## Computed density of states near the Fermi level and Fermi velocity for crystals of space group P3m1

Listed here are 9 crystals of space group P3m1 together with their density of states near the Fermi level and Fermi velocity, which were computed with PW91 using FLEUR MaX-R8.1. The geometries were taken from an earlier relaxation with PBEsol. The mean atomic mass needs no calculation of the crystal and is obtained from the formula alone.

```
crystal  DOS within 0.2 eV of the Fermi level (states/eV per atom)  mean Fermi velocity (×10⁵ m/s)  mean atomic mass (u)
Cu2AgAu                                                        0.3                           11.26                   108
HfNbCN                                                         0.2                            4.78                    74
GePb2C                                                         0.4                            4.10                   125
TiNbCN                                                         0.7                            2.44                    42
AlCu                                                           0.3                            7.96                    45
ZrNbCN                                                         0.2                            4.79                    53
CoNiPt                                                         1.1                            3.35                   104
Nb2CN                                                          0.7                            3.65                    53
NbMoN                                                          0.6                            5.43                    68
```

The density of states near the Fermi level and the Fermi velocity tend to move in opposite directions: where the density of states near the Fermi level is higher, the Fermi velocity is mostly lower. Cu2AgAu and HfNbCN go against this: Cu2AgAu has the higher density of states near the Fermi level of the two (0.3 states/eV per atom against 0.2 states/eV per atom), yet its Fermi velocity is higher (11.26 ×10⁵ m/s against 4.78 ×10⁵ m/s). A further exception concerns AlCu and ZrNbCN: AlCu has the higher density of states near the Fermi level of the two, 0.3 states/eV per atom against 0.2 states/eV per atom, yet its Fermi velocity is higher than that of ZrNbCN, with 7.96 ×10⁵ m/s compared with 4.79 ×10⁵ m/s.

Some of the crystals considered here exist only on paper, and calculations of this kind cannot tell whether all of them can be made.